For 15 point defects in crystals that contain hafnium, the change in volume per atom and distance to the site's neighbours given below were calculated with MACE-MPA-0 using MACE.

```
crystal,crystal structure,defect,change in volume (%),mean distance to neighbours (Å)
BaNaHfNbO6,F-43m,"W-doped, cell of 40 atoms",-0.38,1.9703
HfSnO4,Pmn2_1,6.25% N,0.24,2.0699
ScHf2Nb,Pmm2,6.25% Na,0.38,3.1485
HfIrRu2O8,P2/m,6.25% N,-0.14,1.9496
HfTiO4,P2/c,25% Bi,5.69,2.2379
Hf3TaC4,P4/mmm,"Mo-doped, cell of 32 atoms",-0.26,2.2843
HfSeS,R3m,"Br-doped, cell of 24 atoms",-0.04,2.8466
HfSiGe2O8,Cmmm,12.5% N,5.64,2.0096
HfTaC2,R-3m,12.5% Cl,4.91,2.4736
HfWO5,Pmm2,10% N,1.39,1.9871
HfSi3O8,P2/m,6.25% N,0.70,1.9245
HfVMo2,P2/m,12.5% Ta,0.85,2.9867
HfTaSi,Fmmm,25% Nb,0.29,3.0982
HfTi3O8,C222,"V-doped, cell of 36 atoms",-0.05,1.9681
HfTi2C3,P-3m1,"Zr-doped, cell of 24 atoms",0.45,2.3019
```

Change in volume per atom and distance to the site's neighbours are not clearly related in these crystals. The distance to the site's neighbours averages 2.0146 Å among the 8 crystals that contain oxygen and 2.7343 Å among the rest.